# Calculated band gaps of crystals of space group P2/c

We calculated the band gaps of 13 crystals of space group P2/c at the PBEsol level with CP2K. The values are listed in the table below. Prior to these calculations, the geometries were optimised with r2SCAN. The mean atomic mass listed in the table is not a calculated quantity but follows directly from the chemical formula.

<table>
<tr><th>crystal</th><th>band gap (eV)</th><th>mean atomic mass (u)</th></tr>
<tr><td>LuTaO4</td><td>4.042</td><td>70</td></tr>
<tr><td>ScNbO4</td><td>3.482</td><td>34</td></tr>
<tr><td>HfSnO4</td><td>3.372</td><td>60</td></tr>
<tr><td>LaNbO4</td><td>3.362</td><td>49</td></tr>
<tr><td>LuNbO4</td><td>3.320</td><td>55</td></tr>
<tr><td>HfTiO4</td><td>3.080</td><td>48</td></tr>
<tr><td>NiWO4</td><td>0.520</td><td>51</td></tr>
<tr><td>NbFeO4</td><td>0.456</td><td>35</td></tr>
<tr><td>NbMnO4</td><td>0.000</td><td>35</td></tr>
<tr><td>NbNiO4</td><td>0.000</td><td>36</td></tr>
<tr><td>TaNbAs4</td><td>0.000</td><td>96</td></tr>
<tr><td>AgAuTe4</td><td>0.000</td><td>136</td></tr>
<tr><td>Ta2Pd5Ir5</td><td>0.000</td><td>155</td></tr>
</table>

The data do not reveal any clear connection between the mean atomic mass and the band gap.